**Results on bulk modulus, Young's modulus and minimum optical phonon frequency for crystals of three elements**

The following table gives calculated values for 11 crystals of three elements. The bulk modulus, Young's modulus and minimum optical phonon frequency were computed with SevenNet-0+D3(BJ), and all runs were performed with SevenNet.

| crystal | structure | bulk modulus (GPa) | Young's modulus (GPa) | min. optical phonon at Γ (cm⁻¹) |
|---|---|---|---|---|
| ScIn3O6 | R3 | 160.50 | 153.0 | 124.82 |
| MgZnF4 | P-42_1m | 99.09 | 105.7 | 71.10 |
| Ca2NF | P-3m1 | 68.19 | 60.3 | 47.93 |
| Be4CdSe5 | I-4m2 | 67.05 | 68.3 | 39.39 |
| In8As3P5 | Pm | 59.01 | 62.5 | 51.18 |
| CdSe3C | R-3c | 46.52 | 25.2 | -55.13 |
| AlIn6Sb7 | R3 | 43.41 | 31.9 | 41.21 |
| Ga4TeSe3 | P3m1 | 28.73 | 37.0 | 18.71 |
| Sn3Se2S4 | C2/m | 26.78 | 38.3 | 33.58 |
| TaSbF8 | P2/m | 25.14 | 38.9 | -122.03 |
| Ga5InTe6 | Cm | 24.54 | 26.4 | 30.28 |

Where the minimum optical phonon frequency is higher, the bulk modulus is usually higher too. One departure from the trend concerns Sn3Se2S4 and CdSe3C. With a minimum optical phonon frequency of 33.58 cm⁻¹, Sn3Se2S4 lies above CdSe3C at -55.13 cm⁻¹, but its bulk modulus, 26.78 GPa, is lower than that of CdSe3C, 46.52 GPa. Any negative entry in the table of phonon frequencies should be read as an imaginary frequency. Such a value indicates that the structure, as given, is not stable.